# Table of density and mean nearest-neighbour distance for crystals that contain phosphorus

The table below lists the density and mean nearest-neighbour distance of 16 crystals that contain phosphorus, as calculated with PBE in GPAW. The mean atomic mass in the table is not a calculated result but follows from the chemical formula.

| crystal | density (g/cm³) | mean atomic mass (u) | mean nearest-neighbour distance (Å) |
|---|---|---|---|
| Pt3P2Se2 (I2_13) | 8.1 | 115.02 | 2.291 |
| Sr2SnBiP2 (P4mm) | 5.2 | 94.15 | 2.711 |
| HfMoP2 (Imm2) | 8.6 | 84.10 | 2.510 |
| SrPd2AsP (P4mm) | 6.9 | 81.27 | 2.653 |
| SrSnP (P-6m2) | 4.6 | 79.10 | 2.999 |
| SrCdP (P-6m2) | 4.9 | 77.00 | 2.865 |
| Ga2SbP (P-4m2) | 4.8 | 73.05 | 2.505 |
| CoNiMo2P2 (P-62m) | 8.4 | 61.91 | 2.287 |
| Cu2GeAsP (P4mm) | 5.6 | 61.12 | 2.503 |
| AlGa2As2P (Imm2) | 4.2 | 57.87 | 2.447 |
| Zn3P2 (Pn-3m) | 4.6 | 51.62 | 2.470 |
| LiMgCo12P8 (P-6m2) | 6.5 | 44.83 | 2.274 |
| Cu3PS4 (Pmn2_1) | 4.1 | 43.73 | 2.182 |
| B2SbP (P-4m2) | 4.9 | 43.59 | 2.080 |
| Al5InP6 (Cm) | 2.8 | 36.30 | 2.394 |
| AlB2P3 (R32) | 2.2 | 23.59 | 1.947 |

- When the crystals are compared in pairs, the one with the higher mean atomic mass usually also has the higher density.
- Compare SrSnP and LiMgCo12P8: the mean atomic mass is higher for SrSnP (79.10 u against 44.83 u), whereas the density of SrSnP is lower (4.6 g/cm³ against 6.5 g/cm³). This does not follow the tendency.
- The lower density of SrSnP compared with LiMgCo12P8 is explained by its volume per atom of 28.5 Å³, against 11.4 Å³, which outweighs its heavier atoms.
- CoNiMo2P2 and Cu2GeAsP have nearly the same mean atomic mass (61.91 u and 61.12 u) but clearly different densities (8.4 g/cm³ and 5.6 g/cm³).

With PBE, slightly larger volumes than measured are typically obtained, which leads to slightly low densities.